Below are the in-plane Young's modulus and electron affinity of 6 sheets that contain boron, all calculated with PBE using Quantum ESPRESSO.

```
crystal,in-plane Young's modulus (N/m),electron affinity (eV)
Al3BN4,135.3,2.4
AlB3N4,181.5,1.5
BAs,116.4,4.2
BSb,87.8,4.2
BP,135.2,4.2
AlBN2,148.3,2.0
```

The electron affinity and the in-plane Young's modulus tend to move in opposite directions in this set. The 3 crystals that contain aluminium have a mean electron affinity of 2.0 eV, the others a mean of 4.2 eV.